**Calculated distance to the site's neighbours and change in volume per atom of point defects in crystals that contain silicon**

For 8 point defects in crystals that contain silicon we have calculated the distance to the site's neighbours and change in volume per atom with r2SCAN+SOC, using the unnamed code, and the results are collected in the following table.

| crystal | crystal structure | defect | mean distance to neighbours (Å) | change in volume (%) |
|---|---|---|---|---|
| AlCo2Si2 | P-3m1 | Zn-doped, cell of 45 atoms | 2.38 | 0.046 |
| W2MoSi6 | C222 | V-doped, cell of 36 atoms | 2.57 | -0.507 |
| VCo2WSi2 | Pmc2_1 | 25% Ni | 2.58 | 0.426 |
| RuSi | CsCl type | Sb-doped, cell of 32 atoms | 2.61 | 2.519 |
| HfTiSiC | Pm | Ga-doped, cell of 32 atoms | 2.61 | 0.383 |
| PtSi | Pnma | 25% Ag | 2.74 | 3.387 |
| LaSi | Pnma | As-doped, cell of 32 atoms | 2.93 | 0.539 |
| ThSi2 | I4_1/amd | 25% La | 3.19 | 1.352 |

The largest change in volume per atom in the table belongs to PtSi with 25% Ag (3.387 %), the smallest to V-doped W2MoSi6 (-0.507 %). On the whole, the distance to the site's neighbours is larger where the change in volume per atom is larger. This is a tendency, not a strict law. Compare Sb-doped RuSi with As-doped LaSi. The change in volume per atom is 2.519 % for Sb-doped RuSi and 0.539 % for As-doped LaSi, so that of Sb-doped RuSi is larger. Even so, the distance to the site's neighbours of Sb-doped RuSi, 2.61 Å, is smaller than that of As-doped LaSi, 2.93 Å.